# Computed minimum optical phonon frequency and mean nearest-neighbour distance for crystals that contain chlorine

Listed here are 8 crystals that contain chlorine with their minimum optical phonon frequency and mean nearest-neighbour distance, calculated with PET-OMat-S in UPET.

| crystal | min. optical phonon at Γ (cm⁻¹) | mean nearest-neighbour distance (Å) |
|---|---|---|
| V4HCl (P-1) | −445 | 2.22 |
| Cu6TeSCl2 (C2) | 18 | 2.31 |
| Sc2MnS4Cl2 (I4/mmm) | −65 | 2.39 |
| LiAgCl2 (P3m1) | 42 | 2.44 |
| NiAgAsCl (R3m) | 25 | 2.45 |
| Au3BrCl2 (Immm) | −178 | 2.65 |
| KLaCl4 (R-3m) | 57 | 2.93 |
| Sr2PCl (R-3m) | 77 | 3.07 |

Crystals with a higher minimum optical phonon frequency mostly have a larger mean nearest-neighbour distance as well. The tendency does not hold for Cu6TeSCl2 and Au3BrCl2. Although the minimum optical phonon frequency of Cu6TeSCl2 is higher (18 cm⁻¹ against −178 cm⁻¹), its mean nearest-neighbour distance is smaller (2.31 Å against 2.65 Å). The mean nearest-neighbour distance is largest for Sr2PCl and smallest for V4HCl.

In the table, imaginary phonon frequencies are given with a negative sign. Any structure with such a frequency is unstable in this form.